## Calculated elastic constant C12, c-axis product of resistivity and mean free path and c-axis Drude plasma energy for a set of crystals of space group I4/mmm

For each of 10 crystals of space group I4/mmm, we calculated the elastic constant C12, c-axis product of resistivity and mean free path and c-axis Drude plasma energy with PBEsol, using the unnamed plane-wave code.

| crystal | C12 (GPa) | c-axis product of resistivity and mean free path (×10⁻¹⁶ Ω m²) | c-axis Drude plasma energy (eV) |
|---|---|---|---|
| Ag2BC2 | 153 | 258.78 | 1.1 |
| ZrTiGe | 126 | 20.76 | 3.1 |
| Ta3Pd2 | 230 | 18.15 | 3.7 |
| V3Pd2 | 170 | 17.93 | 3.4 |
| Al3Mo2 | 148 | 13.95 | 4.0 |
| VSi2 | 176 | 13.32 | 4.3 |
| Sc2PC2 | 116 | 11.59 | 5.5 |
| Ti2AlCu | 97 | 10.96 | 4.2 |
| NiAgRh2 | 197 | 7.26 | 4.8 |
| Nb3CN2 | 297 | 7.19 | 7.4 |

Of all the crystals in the table, Nb3CN2 has the highest elastic constant C12 (297 GPa) and Ti2AlCu has the lowest elastic constant C12 (97 GPa). Across the table, the elastic constant C12 does not follow the c-axis Drude plasma energy in any obvious way.